## Shear modulus and elastic constant C33 of crystals of space group P4/mmm that contain selenium

VASP was used to calculate shear modulus and elastic constant C33 at the PBEsol level for 10 crystals of space group P4/mmm that contain selenium, and the table reports the values obtained.

| crystal | shear modulus (GPa) | C33 (GPa) |
|---|---|---|
| Na4SrSe2I2 | 5 | 23.8 |
| Hg4TeSe2S | 20 | 106.8 |
| Cd4Te3Se | 24 | 100.2 |
| Pb4Te3Se | 27 | 124.8 |
| Sn4Te3Se | 30 | 139.5 |
| SrMgSe2 | 32 | 115.5 |
| Ge4Se3S | 50 | 191.1 |
| CaZrSeO2 | 59 | 156.4 |
| SrZrSeO2 | 61 | 164.1 |
| BaZrSeO2 | 62 | 173.7 |

Of all entries, Ge4Se3S has the highest elastic constant C33, 191.1 GPa, and Na4SrSe2I2 the lowest, 23.8 GPa. The data show a tendency for a higher shear modulus to go with a higher elastic constant C33. The tendency does not hold for SrZrSeO2 compared with Ge4Se3S. Although the shear modulus of SrZrSeO2 is higher (61 GPa against 50 GPa), its elastic constant C33, 164.1 GPa, is lower than the 191.1 GPa of Ge4Se3S.